### Computed substitution energy and distance to the site's neighbours for copper-doped crystals

The following table gives the substitution energy and distance to the site's neighbours of 16 copper-doped crystals, as calculated with PBE in VASP.

\begin{tabular}{lrrrr}
\hline
crystal & crystal structure & defect & substitution energy (eV) & mean distance to neighbours (Å) \\
\hline
Mg3Zn2O5 & R-3m & Cu-doped, cell of 40 atoms & 4.9 & 2.1596 \\
MgZnO2 & P-4m2 & Cu-doped, +2\% biaxial strain in the (001) plane, cell of 32 atoms & 4.9 & 2.0113 \\
Mg2ZnCdO4 & P4/mmm & Cu-doped, cell of 32 atoms & 4.8 & 2.2959 \\
CaLi3MnN3 & R-3 & Cu-doped, cell of 32 atoms & 3.4 & 2.2094 \\
MgZnSe2 & P6\_3mc & Cu-doped, +1.2\% biaxial strain in the (0001) plane, cell of 32 atoms & 2.9 & 2.4629 \\
MgHf2IN3 & P4/mmm & Cu-doped, cell of 28 atoms & 2.7 & 2.3137 \\
Al2CoRh & P4/mmm & Cu-doped, cell of 32 atoms & 1.9 & 2.5294 \\
ZnSiN2 & R3m & Cu-doped, cell of 28 atoms & 1.5 & 1.9976 \\
Mg2ZnS3 & Immm & Cu-doped, cell of 30 atoms & 1.4 & 2.5707 \\
TiNiSn & I-4m2 & Cu-doped, +0.75\% biaxial strain in the (001) plane, cell of 24 atoms & 1.1 & 2.6262 \\
Mg4SiGe & P4/mmm & Cu-doped, cell of 24 atoms & 1.0 & 2.7023 \\
ZnSnAsP & Pmm2 & Cu-doped, cell of 32 atoms & 0.8 & 2.3482 \\
BaPtSb & P-6m2 & Cu-doped, cell of 24 atoms & 0.7 & 2.5880 \\
Hg2TeSe & R3m & Cu-doped, cell of 28 atoms & 0.5 & 2.5134 \\
Fe3Co2Ni & P4/mmm & Cu-doped, cell of 24 atoms & 0.4 & 2.4872 \\
PdPt & R-3m & Cu-doped, cell of 32 atoms & -0.1 & 2.7565 \\
\hline
\end{tabular}

The distance to the site's neighbours was largest for Cu-doped PdPt, at 2.7565 Å, and smallest for Cu-doped ZnSiN2, at 1.9976 Å. The substitution energy and the distance to the site's neighbours tended to move in opposite directions: where the substitution energy was higher, the distance to the site's neighbours was usually smaller. This did not hold for Cu-doped TiNiSn and Cu-doped Fe3Co2Ni. The substitution energy of Cu-doped TiNiSn, 1.1 eV, exceeded that of Cu-doped Fe3Co2Ni, 0.4 eV, but the distance to the site's neighbours of Cu-doped TiNiSn was larger, at 2.6262 Å against 2.4872 Å. The defects carried no charge, and their energies were referenced to the pure elements as the source and sink of atoms.